**The Young's modulus, elastic constant C33, elastic constant C12 and elastic constant C13 of crystals of four elements**

In this example, VASP and HSE06 were used to calculate the Young's modulus, elastic constant C33, elastic constant C12 and elastic constant C13 for 11 crystals of four elements, and the results are collected in the table below. Whether all of these crystals can be made is not something these calculations show. Some of them exist only on paper.

| crystal | structure | Young's modulus (GPa) | C33 (GPa) | C12 (GPa) | C13 (GPa) |
|---|---|---|---|---|---|
| GaBiSO6 | P312 | 201.9 | 238 | 157.5 | 97.92 |
| GaBiSeO6 | P312 | 190.6 | 212 | 137.9 | 96.23 |
| GaWBiO6 | P312 | 172.0 | 181 | 135.3 | 101.05 |
| GaBiTeO6 | P312 | 181.1 | 191 | 130.8 | 98.04 |
| Ba2HfTiO6 | P4mm | 254.3 | 230 | 94.9 | 86.99 |
| Ba2TiSnO6 | P4mm | 240.0 | 197 | 83.5 | 87.75 |
| Al4GaAs3N2 | I-4m2 | 148.9 | 146 | 59.6 | 79.74 |
| ScCdPS | R3m | 41.2 | 99 | 50.7 | 48.82 |
| SrMg2AsP | P3m1 | 99.2 | 101 | 32.6 | 27.11 |
| Al4GaAs3P2 | I-4m2 | 120.4 | 127 | 27.1 | 57.75 |
| Al4GaSb2As3 | I-4m2 | 99.1 | 101 | 24.4 | 47.66 |

Looking down the column, GaBiSO6 has the highest elastic constant C33 in the table (238 GPa), while ScCdPS has the lowest (99 GPa). Next, compare elastic constant C33 and Young's modulus. In this table, a higher elastic constant C33 usually goes along with a higher Young's modulus.

Exceptions do occur, such as GaBiSO6 compared with Ba2HfTiO6. With 238 GPa against 230 GPa, GaBiSO6 has the higher elastic constant C33, but its Young's modulus (201.9 GPa) is lower than that of Ba2HfTiO6 (254.3 GPa). A clear trend appears in GaBiSO6 238 GPa, GaBiSeO6 212 GPa, GaBiTeO6 191 GPa. Going down the group for the one element that changes, the elastic constant C33 goes down at every step.